We used UPET 0.3.1 with PET-OMAD-S to calculate the Debye temperature, shear modulus and formation energy of 13 crystals of space group Cm. The table shows the values.

```json
[
  {"crystal": "MgHfAl4N6", "elastic Debye temperature (K)": 626.7, "shear modulus (GPa)": 86.44, "formation energy (eV/atom)": -1.4331},
  {"crystal": "Hf2Ti3VN6", "elastic Debye temperature (K)": 633.0, "shear modulus (GPa)": 149.81, "formation energy (eV/atom)": -1.8055},
  {"crystal": "Ga5AsP4", "elastic Debye temperature (K)": 381.2, "shear modulus (GPa)": 44.06, "formation energy (eV/atom)": -0.3821},
  {"crystal": "Al3Ga3InN7", "elastic Debye temperature (K)": 622.0, "shear modulus (GPa)": 92.98, "formation energy (eV/atom)": -0.8675},
  {"crystal": "TaNbSbPS2", "elastic Debye temperature (K)": 334.1, "shear modulus (GPa)": 52.26, "formation energy (eV/atom)": -0.7467},
  {"crystal": "MgCd7Te5Se3", "elastic Debye temperature (K)": 162.3, "shear modulus (GPa)": 12.97, "formation energy (eV/atom)": -0.5083},
  {"crystal": "Zn2Cd2TeSe3", "elastic Debye temperature (K)": 203.4, "shear modulus (GPa)": 18.56, "formation energy (eV/atom)": -0.5199},
  {"crystal": "TiTaNbAl9", "elastic Debye temperature (K)": 547.7, "shear modulus (GPa)": 86.95, "formation energy (eV/atom)": -0.3814},
  {"crystal": "Ge11C3", "elastic Debye temperature (K)": 405.0, "shear modulus (GPa)": 57.34, "formation energy (eV/atom)": 0.3719},
  {"crystal": "Si2Ge3Pb", "elastic Debye temperature (K)": 266.8, "shear modulus (GPa)": 29.73, "formation energy (eV/atom)": 0.1678},
  {"crystal": "ZnCdHgSe3", "elastic Debye temperature (K)": 189.3, "shear modulus (GPa)": 18.33, "formation energy (eV/atom)": -0.4710},
  {"crystal": "Al7InSb2As2P4", "elastic Debye temperature (K)": 350.6, "shear modulus (GPa)": 33.12, "formation energy (eV/atom)": -0.3370},
  {"crystal": "ScAl2In3N6", "elastic Debye temperature (K)": 471.4, "shear modulus (GPa)": 60.95, "formation energy (eV/atom)": -0.7244}
]
```

There is a tendency for the Debye temperature to increase with the shear modulus. For Al3Ga3InN7 and MgHfAl4N6 the order is not as expected. Al3Ga3InN7 has a higher shear modulus (92.98 GPa against 86.44 GPa) and a lower Debye temperature (622.0 K against 626.7 K). At 633.0 K, the Debye temperature of Hf2Ti3VN6 is the highest in the set. The Debye temperature of MgCd7Te5Se3 is the lowest, at 162.3 K.